On the lattice parameter a, density and minimum direct gap of crystals of space group P-4m2 that contain arsenic

Calculations with PBE+D4 in CP2K provide the lattice parameter a, density and minimum direct gap of the 6 crystals of space group P-4m2 that contain arsenic gathered in the table below. Of the quantities in the table, only the mean atomic mass is not a calculated result, being given by the formula of each crystal.

| crystal | a (Å) | mean atomic mass (u) | density (g/cm³) | minimum direct gap (eV) |
|---|---|---|---|---|
| B2SbAs | 3.5408 | 54.6 | 5.76 | 0.941 |
| AlGa2InAs4 | 4.0913 | 72.6 | 4.97 | 0.372 |
| Al2SbAs | 4.1862 | 62.7 | 4.01 | 0.833 |
| Al2AsP | 3.9318 | 40.0 | 3.09 | 1.491 |
| GaAlAs2 | 4.0185 | 61.6 | 4.47 | 1.056 |
| AlBAs2 | 3.6405 | 46.9 | 4.34 | 0.681 |

The lattice parameters a range from 3.5408 Å for B2SbAs up to 4.1862 Å for Al2SbAs. Comparing the lattice parameter a with the mean atomic mass, one finds that the two mostly rise together, a larger lattice parameter a going with a higher mean atomic mass in most of the table. The tendency does not hold everywhere. Compared with B2SbAs, Al2AsP has the larger lattice parameter a (3.9318 Å against 3.5408 Å) but a mean atomic mass that is lower, 40.0 u against 54.6 u.